The table below lists the density of states near the Fermi level and Fermi velocity of 12 elemental crystals, calculated with PBEsol in PySCF. Before these calculations, all structures had been relaxed using r2SCAN.

```
crystal        DOS within 0.2 eV of the Fermi level (states/eV per atom)  mean Fermi velocity (×10⁵ m/s)
Ag (R-3m)                                                          0.278                            13.3
W (bcc)                                                            0.452                             8.0
In (hcp)                                                           0.461                            13.5
Sn (hcp)                                                           0.518                            12.5
Sn (fcc)                                                           0.533                            15.1
Mo (bcc)                                                           0.617                             8.0
Pt (I4/mmm)                                                        1.101                             6.7
Mo (hcp)                                                           1.254                             5.2
Ta (hcp)                                                           1.272                             4.8
Mo (fcc)                                                           1.286                             5.5
Pt (P6_3/mmc)                                                      1.767                             3.4
Pt (R-3m)                                                          1.847                             3.5
```

There is a general tendency for the Fermi velocity to be lower when the density of states near the Fermi level is higher. Compared with W, Sn (fcc) has a higher density of states near the Fermi level (0.533 states/eV per atom versus 0.452 states/eV per atom) but a higher Fermi velocity (15.1 ×10⁵ m/s versus 8.0 ×10⁵ m/s), contrary to the general pattern. W and In have nearly the same density of states near the Fermi level (0.452 states/eV per atom and 0.461 states/eV per atom), but their Fermi velocity differs clearly: 8.0 ×10⁵ m/s against 13.5 ×10⁵ m/s.